**Crystals that contain tantalum: Young's modulus and formation energy**

For 9 crystals that contain tantalum, the table gives the Young's modulus and formation energy as calculated with PET-MAD-S 1.6+D3(BJ) using UPET.

| crystal | Young's modulus (GPa) | formation energy (eV/atom) |
|---|---|---|
| TaBiF8 (Cmmm) | 50.30 | -3.00 |
| TaNbN2 (Imm2) | 551.12 | -1.40 |
| TaNbP2 (C2) | 256.63 | -1.11 |
| TaNbP2 (P1) | 257.25 | -1.11 |
| TaNbP2 (Cc) | 255.56 | -1.11 |
| TaNbP2 (Pc) | 257.29 | -1.10 |
| Ta3NbP4 (C2) | 258.28 | -1.08 |
| TaRuP (half-Heusler) | 215.42 | -0.64 |
| TaNbSb2 (Imm2) | 145.49 | -0.10 |

No clear link between the formation energy and the Young's modulus appears in these data. The Young's modulus ranges from 50.30 GPa for TaBiF8 to 551.12 GPa for TaNbN2.